The table below lists the distance to the site's neighbours and change in volume per atom of 6 point defects in crystals that contain calcium, calculated at the CHGNet 0.3.0+D3(BJ) level with the chgnet package.

```json
[
  {"crystal": "CaCdPCl", "crystal structure": "Pmm2", "defect": "12.5% S", "mean distance to neighbours (Å)": 2.642, "change in volume (%)": -0.63},
  {"crystal": "Ca3WO6", "crystal structure": "P2_1/c", "defect": "8.33% Cl", "mean distance to neighbours (Å)": 2.569, "change in volume (%)": 6.45},
  {"crystal": "Na2CaOF2", "crystal structure": "P4/mmm", "defect": "La-doped, +1% biaxial strain in the (001) plane, cell of 24 atoms", "mean distance to neighbours (Å)": 2.378, "change in volume (%)": 2.31},
  {"crystal": "CaBe2CS", "crystal structure": "P3m1", "defect": "As-doped, +1.2% biaxial strain in the (0001) plane, cell of 30 atoms", "mean distance to neighbours (Å)": 2.250, "change in volume (%)": 0.63},
  {"crystal": "Ca3MnO4", "crystal structure": "C2/m", "defect": "16.7% Sc, +0.5% biaxial strain in the (010) plane", "mean distance to neighbours (Å)": 2.204, "change in volume (%)": -1.31},
  {"crystal": "CaMgCl4", "crystal structure": "C2/m", "defect": "O-doped, cell of 36 atoms", "mean distance to neighbours (Å)": 2.002, "change in volume (%)": -1.82}
]
```

A larger change in volume per atom tends to go with a larger distance to the site's neighbours, although not in every case. La-doped Na2CaOF2 and CaCdPCl with 12.5% S are an exception: the change in volume per atom of La-doped Na2CaOF2 is larger (2.31 % against -0.63 %), but its distance to the site's neighbours of 2.378 Å is smaller than that of CaCdPCl with 12.5% S (2.642 Å). For the 3 entries that contain oxygen, the mean change in volume per atom is 2.48 %. The remaining entries have a mean of -0.61 %.